Below are the mean nearest-neighbour distance and band gap for 10 crystals that contain zinc, calculated with PBEsol as implemented in VASP 6.6.1.

```
crystal       structure  mean nearest-neighbour distance (Å)  band gap (eV)
MgZn3Te2Se2          Pm                                2.510          0.986
MgZnGeSb2         P-6m2                                2.650          0.000
Li2ZnGe           F-43m                                2.630          0.000
Zn2Cd2Te2SeS       P3m1                                2.495          0.601
YZnAu              I4mm                                2.884          0.000
ZnO            P4_2/mnm                                1.942          0.686
ZnHg6Te6Se          R3m                                2.758          0.000
MnZnCdSe3          Imm2                                2.503          0.233
Zn8Se5S3            R3m                                2.375          1.310
ZnBePb2As4         Ama2                                2.392          0.000
```

The 5 crystals that contain selenium have a mean band gap of 0.626 eV, against 0.137 eV for the rest. Crystals with a larger band gap tend to have a smaller mean nearest-neighbour distance, though the trend is not strict. This does not hold for MgZn3Te2Se2 and ZnBePb2As4: the band gap of MgZn3Te2Se2 is larger (0.986 eV compared with 0.000 eV), but its mean nearest-neighbour distance is larger, 2.510 Å against 2.392 Å.